Calculated lattice parameter c, mean nearest-neighbour distance and Fermi velocity of 10 crystals of the WC type (LDA, Quantum ESPRESSO 7.5).

| crystal | c (Å) | mean nearest-neighbour distance (Å) | mean Fermi velocity (×10⁵ m/s) |
|---|---|---|---|
| VN | 2.60 | 2.03 | 2.6 |
| SiC | 2.55 | 2.07 | 10.7 |
| MoC | 2.79 | 2.17 | 5.8 |
| VS | 3.02 | 2.34 | 3.7 |
| TaS | 3.28 | 2.48 | 6.7 |
| NbS | 3.27 | 2.49 | 5.9 |
| CuRu | 4.24 | 2.59 | 3.9 |
| TiCu | 4.49 | 2.60 | 3.1 |
| IrRu | 4.29 | 2.65 | 5.4 |
| InAg | 4.44 | 2.87 | 11.3 |

The largest mean nearest-neighbour distance belongs to InAg, at 2.87 Å. The smallest mean nearest-neighbour distance belongs to VN, at 2.03 Å. On the whole, the lattice parameter c is larger where the mean nearest-neighbour distance is larger. SiC is an exception: its mean nearest-neighbour distance is larger than that of VN (2.07 Å against 2.03 Å), yet its lattice parameter c is smaller (2.55 Å against 2.60 Å). With only one element changing down its group, the mean nearest-neighbour distance goes up and down: VS 2.34 Å, NbS 2.49 Å, TaS 2.48 Å.